For 18 crystals of four elements I computed the maximum atomic spin moments using LDA as implemented in GPAW 26.7.0. The values are collected below. The geometries come from an earlier relaxation with PBEsol. The mean atomic mass is not a result of the calculations. It follows directly from the formula.

```
crystal             max. spin moment of an atom (μB)  mean atomic mass (u)
Co6Pt2SiGe3 (P3m1)                              0.00                 82.48
Zr2TiWO8 (Pm)                                   0.00                 45.18
Ce2FeRuSi2 (P-4m2)                              0.09                 82.22
TiCoBi2O6 (Fm-3m)                               0.36                 62.08
CaRu2GeO6 (Fm-3m)                               0.72                 41.08
CeH3C3O6 (R3m)                                  0.92                 21.17
FeCoNi2B2 (Fmm2)                                1.34                 42.30
CoPdPtRu (Pmmm)                                 1.35                115.38
CoNi2Cu2Rh (P3m1)                               1.58                 67.72
MnFePb2O6 (P4/mmm)                              2.60                 62.12
FeCoNiPt (Pmmm)                                 2.74                 92.14
Fe3CoNi5Pt3 (Pmm2)                              2.82                 92.10
MnFe2Ni5Pt4 (Pmmm)                              3.20                103.37
CaMgMn2Bi4 (Pmm2)                               3.28                126.27
MnNiRhSn (F-43m)                                3.39                 83.81
TiFe2BiO6 (R3)                                  3.40                 46.45
LaAl2FeO6 (I-42m)                               3.80                 34.47
MgMnTeSe (Cm)                                   4.00                 71.45
```

As far as I can tell, the mean atomic mass and the maximum atomic spin moment vary independently in this table. A similar mean atomic mass does not mean a similar maximum atomic spin moment here: Ce2FeRuSi2 has 82.22 u and 0.09 μB, MnNiRhSn has 83.81 u and 3.39 μB.